The table below lists the surface energy and work function of 11 films with (110) faces, all calculated with PBEsol in Quantum ESPRESSO.

| crystal | crystal structure | film | surface energy (J/m²) | work function (eV) |
|---|---|---|---|---|
| Nb2W3(110) | C2/m | 4.3 Å | 3.309 | 4.40 |
| TaC(110) | zinc blende | 11.9 Å | 2.478 | 4.16 |
| GaFe2Co3(110) | P4/mmm | 4.0 Å | 2.247 | 4.86 |
| Al4Co2NiPt(110) | P4/mmm | 6.0 Å | 2.066 | 4.95 |
| HfCo(110) | CsCl type | 6.6 Å | 1.872 | 4.10 |
| MoAs(110) | I4_1md | 4.7 Å | 1.529 | 4.84 |
| TiPdSi2(110) | Pmc2_1 | 8.8 Å | 1.238 | 4.55 |
| LiPd(110) | CsCl type | 8.3 Å | 1.178 | 3.94 |
| LaTe(110) | rock salt | 6.8 Å | 0.795 | 2.75 |
| Cd(110) | I4/mmm | 13.6 Å | 0.364 | 4.01 |
| CsRb3(110) | Fm-3m | 16.0 Å | 0.086 | 2.24 |

- The surface energy runs from 0.086 J/m² for CsRb3(110) up to 3.309 J/m² for Nb2W3(110).
- There is a rough trend. A higher surface energy usually comes with a larger work function.
- This does not hold for Nb2W3(110) and Al4Co2NiPt(110), though: the surface energy of Nb2W3(110) is higher (3.309 J/m² compared with 2.066 J/m²), yet its work function is smaller than that of Al4Co2NiPt(110) (4.40 eV compared with 4.95 eV).
- The same thing happens with TaC(110) and MoAs(110). With 2.478 J/m², TaC(110) has the higher surface energy (against 1.529 J/m² for MoAs(110)), but its work function is smaller: 4.16 eV against 4.84 eV.